Crystals that contain silicon compared by density and volume per atom

For each of 11 crystals that contain silicon the table gives density and volume per atom from PET-OMat-S calculations run in UPET.

| crystal | density (g/cm³) | volume per atom (Å³) |
|---|---|---|
| MgSiSb2 (I-42d) | 4.0 | 31.0 |
| Sc2CoSiP4 (P-6m2) | 3.1 | 20.3 |
| MnNi2Si (Pm-3m) | 7.1 | 11.7 |
| Ni2Si (antifluorite) | 6.5 | 12.5 |
| BaSi6 (Cmcm) | 3.6 | 20.3 |
| Si2Sn (I4/mmm) | 4.9 | 19.8 |
| Ni3PtSi4 (P4/mmm) | 8.3 | 12.1 |
| Ti3CoSi8 (Pm-3m) | 3.6 | 16.4 |
| Hf2SiN4 (Imma) | 8.9 | 11.7 |
| TaIrSi (Pnma) | 14.9 | 14.9 |
| Nb3Si (Cu3Au type) | 7.5 | 17.1 |

On the whole, the volume per atom is smaller for crystals whose density is higher. The tendency fails for TaIrSi compared with MnNi2Si. Its density is higher (14.9 g/cm³ against 7.1 g/cm³), but its volume per atom is larger (14.9 Å³ against 11.7 Å³). Heavier atoms make TaIrSi denser than MnNi2Si even though TaIrSi has more volume per atom. The mean atomic masses are 134 u and 50 u. Likewise, Si2Sn has a higher density than Ti3CoSi8 (4.9 g/cm³ vs. 3.6 g/cm³), while its volume per atom is larger (19.8 Å³ vs. 16.4 Å³). Although its atoms take up more room, Si2Sn is denser than Ti3CoSi8. The reason is the mean atomic mass, 58 u for Si2Sn against 36 u for Ti3CoSi8, since density is mean atomic mass over volume per atom. No crystal in the table exceeds TaIrSi in density (14.9 g/cm³), and none falls below Sc2CoSiP4 (3.1 g/cm³).